## Effective electron mass, band gap and effective hole mass of crystals that contain sulfur

Table below has 7 crystals that contain sulfur. Columns: effective electron mass, band gap and effective hole mass. All values calculated with optB88-vdW in SIESTA 5.4.2. Before these runs, all structures were relaxed with r2SCAN.

| crystal | electron mass (mₑ) | band gap (eV) | hole mass (mₑ) |
|---|---|---|---|
| ZnAlGaS4 (I-4) | 0.26 | 3.077 | 0.5 |
| Mg3CdSeS3 (Amm2) | 0.20 | 2.130 | 0.5 |
| AlGaIn2S5O (Cm) | 0.17 | 0.487 | 1.2 |
| Mg2CdHgSeS3 (Amm2) | 0.17 | 1.367 | 0.4 |
| Zn3TeSeS (Imm2) | 0.11 | 1.201 | 0.2 |
| MgCdHg2SeS3 (Pm) | 0.06 | 0.458 | 0.2 |
| Cd3TeSeS (Imm2) | 0.06 | 0.508 | 0.2 |

Trend: larger effective electron mass, larger band gap. It holds for most rows, not all. AlGaIn2S5O is an exception with respect to Zn3TeSeS. Its effective electron mass is larger (0.17 mₑ against 0.11 mₑ), but its band gap is smaller (0.487 eV against 1.201 eV).